Computed minimum optical phonon frequency, band gap and mean nearest-neighbour distance of crystals of space group Pmm2 that contain zinc

Calculated values (PBEsol, VASP) of the minimum optical phonon frequency, band gap and mean nearest-neighbour distance are listed for 11 crystals of space group Pmm2 that contain zinc.

| crystal | min. optical phonon at Γ (cm⁻¹) | band gap (eV) | mean nearest-neighbour distance (Å) |
|---|---|---|---|
| MgZn5S6 | 48 | 2.214 | 2.330 |
| MgZn3O4 | 92 | 1.136 | 1.970 |
| Zn4TeSeS2 | 52 | 1.111 | 2.403 |
| Zn4Te3Se | 46 | 0.990 | 2.539 |
| Zn3CdTe3Se | 41 | 0.910 | 2.562 |
| Zn2Cd4Te5Se | 29 | 0.634 | 2.687 |
| Nb3Zn | -117 | 0.000 | 2.649 |
| ZnHgTeS | 32 | 0.000 | 2.491 |
| Na2ZnGeO4 | -286 | 0.000 | 2.031 |
| ZnSnS2 | -99 | 0.000 | 2.544 |
| Zr3Zn | 23 | 0.000 | 2.985 |

In most cases, the crystal with the higher minimum optical phonon frequency also has the larger band gap. Counterexample: MgZn3O4 and MgZn5S6. Minimum optical phonon frequency: 92 cm⁻¹ and 48 cm⁻¹. Band gap: 1.136 eV and 2.214 eV. So MgZn3O4 has the higher minimum optical phonon frequency and yet the smaller band gap. Of all entries, MgZn3O4 has the highest minimum optical phonon frequency and Na2ZnGeO4 the lowest: 92 cm⁻¹ and -286 cm⁻¹.

The phonon table uses negative numbers to denote imaginary frequencies. An imaginary frequency means the structure is unstable in the form considered.